The following table holds the maximum gap near the Fermi level and defect formation energy of 8 point defects in crystals that contain molybdenum. All values come from calculations with PBE+D3(BJ) in GPAW.

```
crystal     crystal structure                                               defect  max. gap near the Fermi level (eV)  defect formation energy (eV)
WMoTeS3                  Imm2                   S-on-Te antisite, cell of 24 atoms                                 0.5                          -1.4
Mo2TeSeS2                P3m1                  Se-on-Te antisite, cell of 24 atoms                                 0.3                          -0.8
Mo4Te2Se5S                 Pm    Se-on-Te antisite (site 2 of 2), cell of 24 atoms                                 0.6                          -0.7
Mo4Se3S5                 P3m1     Se-on-S antisite (site 5 of 5), cell of 36 atoms                                 0.6                           0.5
W2Mo2TeSe7                 Pm    Te-on-Se antisite (site 6 of 7), cell of 24 atoms                                 0.7                           0.8
MoSe2                P6_3/mmc                     H interstitial, cell of 25 atoms                                 0.5                           1.0
W2MoSe2S4                  Cm  Se vacancy (next to 1 Mo and 2 W), cell of 26 atoms                                 0.5                           2.9
WMoSe2S2                 P3m1           Se vacancy (next to 3 W), cell of 23 atoms                                 0.4                           3.0
```

We find no clear connection between the maximum gap near the Fermi level and the defect formation energy here. The maximum gap near the Fermi level is largest for the Te-on-Se antisite in W2Mo2TeSe7, at 0.7 eV, and smallest for the Se-on-Te antisite in Mo2TeSeS2, at 0.3 eV.